I calculated the work function, mean nearest-neighbour distance and surface energy of 12 films with (110) faces with r2SCAN, using the unnamed plane-wave code, and collect the results in the table below.

| crystal | crystal structure | film | work function (eV) | mean nearest-neighbour distance (Å) | surface energy (J/m²) |
|---|---|---|---|---|---|
| HfC(110) | rock salt | 8.2 Å | 3.7 | 2.241 | 3.9 |
| ZrC(110) | rock salt | 9.9 Å | 3.1 | 2.226 | 3.4 |
| MoSiGe(110) | I4mm | 11.6 Å | 4.1 | 2.563 | 2.1 |
| Hf2AlPt2Sb(110) | I-42d | 6.6 Å | 4.2 | 2.602 | 1.9 |
| AlPd(110) | P2_13 | 13.7 Å | 4.6 | 2.533 | 1.9 |
| ScRh(110) | CsCl type | 11.3 Å | 4.0 | 2.724 | 1.7 |
| ZrTiN2(110) | P4/mmm | 6.6 Å | 2.3 | 2.148 | 1.5 |
| Sc5As4Se(110) | I4/m | 12.1 Å | 3.8 | 2.619 | 1.2 |
| ThSi2(110) | I4_1/amd | 5.8 Å | 3.7 | 2.603 | 1.0 |
| Sr2SnBiP2(110) | P4mm | 6.3 Å | 3.8 | 2.676 | 0.4 |
| MgHgS2(110) | P4/mmm | 13.6 Å | 5.0 | 2.637 | 0.3 |
| GaIn(110) | CsCl type | 15.0 Å | 4.1 | 3.002 | 0.3 |

- Crystals with a larger mean nearest-neighbour distance tend to have a lower surface energy, although the trend is not strict.
- This does not hold for MoSiGe(110) and ZrTiN2(110). Although MoSiGe(110) has the larger mean nearest-neighbour distance (2.563 Å against 2.148 Å), its surface energy (2.1 J/m²) is higher than that of ZrTiN2(110) (1.5 J/m²).
- I also find the opposite behaviour for ScRh(110) and ThSi2(110), where the larger mean nearest-neighbour distance belongs to ScRh(110) (2.724 Å, compared with 2.603 Å for ThSi2(110)) but the surface energy of ScRh(110), 1.7 J/m², is higher than the 1.0 J/m² obtained for ThSi2(110).